## Crystals that contain calcium: minimum optical phonon frequency, density and Young's modulus

Here we look at 11 crystals that contain calcium. Their minimum optical phonon frequency, density and Young's modulus were calculated with MACE-MPA-0+D3(BJ), using MACE 0.3.16, and are collected in the table. The mean atomic mass in the table is simply derived from the formula of each crystal.

```
crystal                    min. optical phonon at Γ (cm⁻¹)  mean atomic mass (u)  density (g/cm³)  Young's modulus (GPa)
CaLiGeHO4 (P2_1)                                       117                    23             3.32                  117.7
CaLiSnHO4 (P2_1)                                        98                    29             3.81                   98.0
CaZnO2 (R3m)                                            88                    34             3.85                   55.2
CaZn3O4 (R-3m)                                          88                    38             5.75                  147.3
SrCaPCl (P4/mmm)                                        88                    49             3.04                   74.7
Ba2Ca2BiAsS (I4mm)                                      37                    96             4.76                   45.8
CaMg2ZnCd2Se6 (Cm)                                      23                    71             4.25                   30.0
CaTiO3 (cubic perovskite)                             -114                    27             3.91                  263.8
BaCaSn2O6 (P4/mmm)                                    -124                    51             6.15                  212.0
Ba2CaTi3O9 (Cmmm)                                     -147                    40             5.37                  254.4
CaZrAl2O6 (P4/mmm)                                    -198                    28             4.77                  335.7
```

The highest minimum optical phonon frequency in the table is that of CaLiGeHO4, at 117 cm⁻¹. At the other end stands CaZrAl2O6, with -198 cm⁻¹. Here the density and the minimum optical phonon frequency tend to move in opposite directions.

Check CaZn3O4 and CaTiO3 for yourself. CaZn3O4 has the higher density (5.75 g/cm³, against 3.91 g/cm³ for CaTiO3), yet its minimum optical phonon frequency (88 cm⁻¹) is higher than that of CaTiO3 (-114 cm⁻¹). CaZnO2 and CaTiO3 have nearly the same density (3.85 g/cm³ and 3.91 g/cm³), but clearly different minimum optical phonon frequencies (88 cm⁻¹ and -114 cm⁻¹). Look at the phonon frequencies listed in the table. Any value printed with a minus sign is really an imaginary frequency, and its presence means the structure is not stable in the form given.